## Mean nearest-neighbour distance, effective electron mass, Poisson's ratio and minimum direct gap for a set of crystals that contain tin

Below are calculated values of the mean nearest-neighbour distance, effective electron mass, Poisson's ratio and minimum direct gap for 9 crystals that contain tin. The method is r2SCAN+rVV10, and the program is the unnamed code.

```
crystal    structure  mean nearest-neighbour distance (Å)  electron mass (mₑ)  Poisson's ratio  minimum direct gap (eV)
MgZnSn2O6         R3                                2.028                 0.3             0.32                      2.8
SiSnS4         P-4m2                                2.286                 0.3             0.27                      1.9
SnO           Pmn2_1                                2.117                 0.3             0.20                      2.4
SnPb2I6        P-3m1                                3.219                 0.4             0.29                      2.3
MgSn3O4           Cm                                2.074                 0.4             0.28                      1.6
Sn3I5Br         P3m1                                3.142                 0.5             0.30                      1.9
TiSnPb2O6       P4mm                                2.049                 0.5             0.29                      2.8
HfAl2SnO6     P4/mmm                                1.973                 0.5             0.24                      2.5
BaSnO2          P4mm                                2.313                 1.0             0.29                      1.5
```

The Poisson's ratio of MgZnSn2O6 is 0.32, the highest in the table. The Poisson's ratio of SnO is 0.20, the lowest. Knowing the Poisson's ratio of a crystal here says little about its effective electron mass.